The table below lists the electron affinity and ionisation energy of 9 films with (001) faces that contain oxygen, all calculated with PBE in CP2K 2026.2.

| crystal | crystal structure | film | electron affinity (eV) | ionisation energy (eV) |
|---|---|---|---|---|
| YTaO4(001) | P2_1 | 5.4 Å | 1.047 | 3.550 |
| LaLuO3(001) | Pnma | 5.8 Å | 2.225 | 5.170 |
| PbCO3(001) | Pnma | 4.3 Å | 2.426 | 5.746 |
| NaTaO3(001) | Pnma | 5.5 Å | 2.553 | 5.989 |
| HfO2(001) | P2_1/c | 5.3 Å | 2.946 | 7.121 |
| Si5S2O8(001) | – | 9 Å, S at the surface | 3.540 | 6.881 |
| MgSiO3(001) | C2/m | 11.1 Å | 3.807 | 6.238 |
| ScInO3(001) | C2/m | 13.3 Å | 3.943 | 6.465 |
| MnO2(001) | Pnma | 6.9 Å | 6.076 | 6.717 |

The ionisation energy ranges from 3.550 eV for YTaO4(001) up to 7.121 eV for HfO2(001). Crystals whose electron affinity is larger mostly turn out to have a higher ionisation energy as well. One exception concerns ScInO3(001) and HfO2(001). The electron affinity is larger for ScInO3(001) (3.943 eV) than for HfO2(001) (2.946 eV), while the ionisation energy of ScInO3(001), at 6.465 eV, is lower than that of HfO2(001), at 7.121 eV.